The following table holds calculated values of the mean nearest-neighbour distance, band gap and density for 13 crystals that contain oxygen. The calculations were done with PBEsol in the unnamed plane-wave code.

```
crystal              mean nearest-neighbour distance (Å)  band gap (eV)  density (g/cm³)
MgHgO2 (P-4m2)                                    2.0488            0.0             7.39
CO2 (P2_1/c)                                      1.3672            6.3             3.28
LaScAl2O6 (P2_1/c)                                1.8376            3.5             4.53
Ta2MoO8 (Cmm2)                                    1.8792            1.3             6.42
TaVO4 (Cmc2_1)                                    1.9277            0.7             7.14
GaCuO2 (P6_3/mmc)                                 1.8781            1.0             6.30
PbZrO3 (Imma)                                     2.1934            2.0             8.25
Li4GeCO6 (C2)                                     1.6426            4.2             2.95
ZrHfW2O8 (P2/m)                                   1.9976            0.0             8.90
Mg2Zn2SiSnO8 (Imm2)                               1.8751            1.9             5.11
La3Ti2RuO9 (P4/mmm)                               2.0851            0.0             6.98
AlInCu2O4 (P-3m1)                                 1.8895            0.7             5.89
ScTaO4 (Cmc2_1)                                   1.9514            3.5             6.36
```

The band gap and the density broadly run in opposite directions: the crystals with a larger band gap mostly have a lower density. Against this tendency, PbZrO3 has a larger band gap than AlInCu2O4 (2.0 eV against 0.7 eV) and still a higher density (8.25 g/cm³ against 5.89 g/cm³).